The density and Young's modulus shown below for 10 crystals of four elements were calculated with PET-OMat-S, with every run done in UPET 0.3.1.

\begin{tabular}{lrr}
\hline
crystal & density (g/cm³) & Young's modulus (GPa) \\
\hline
Nb3VWC5 (R3m) & 8.84 & 413.41 \\
CoNiPdPt (Pm) & 13.09 & 218.28 \\
ZrVCo4Si4 (C2/m) & 6.25 & 213.40 \\
Si2BiSbO8 (I-4m2) & 5.83 & 159.04 \\
BeCdSi2P4 (I-4) & 3.26 & 124.93 \\
TiAlCoAg (Pmmm) & 6.80 & 124.14 \\
Ga2In2Sb3As (Cm) & 5.34 & 59.06 \\
Ga2In3Sb4As (R3m) & 5.34 & 54.65 \\
AlTlAg2S4 (I-4) & 4.98 & 44.11 \\
CaMgSc4Se8 (F-43m) & 3.91 & 39.16 \\
\hline
\end{tabular}

BeCdSi2P4 and CoNiPdPt mark the lower and upper limits of the density, with 3.26 g/cm³ and 13.09 g/cm³ respectively. Where the Young's modulus is higher, the density is usually higher too. Compare BeCdSi2P4 and Ga2In3Sb4As. The Young's modulus of BeCdSi2P4 (124.93 GPa) is higher than that of Ga2In3Sb4As (54.65 GPa), but the density of BeCdSi2P4 (3.26 g/cm³) is lower than that of Ga2In3Sb4As (5.34 g/cm³). Si2BiSbO8 and TiAlCoAg also go against the tendency: Si2BiSbO8 has the higher Young's modulus (159.04 GPa against 124.14 GPa), yet its density is lower than that of TiAlCoAg (5.83 g/cm³ against 6.80 g/cm³).